I've put the volume per atom and shear modulus of 8 crystals that contain aluminium into the table below. The figures come from HSE06 calculations run in VASP.

```
crystal             volume per atom (Å³)  shear modulus (GPa)
GaAlN2 (P3m1)                      10.83               123.23
Al2CuAuSe4 (I-4)                   23.01                24.51
Ca2NbAlO6 (Fm-3m)                  11.22               113.67
Mg2AlAgSe4 (I-42m)                 25.52                18.35
AlN (wurtzite)                     10.37               132.13
AlAgHg2Te4 (I-42m)                 33.03                16.77
AlCd2AgS4 (I-42m)                  23.41                20.26
AlCuSe2 (I-42d)                    21.89                30.13
```

The volume per atom is largest for AlAgHg2Te4, at 33.03 Å³, and smallest for AlN, at 10.37 Å³. Without a single exception, the ranking by shear modulus runs exactly opposite to the ranking by volume per atom.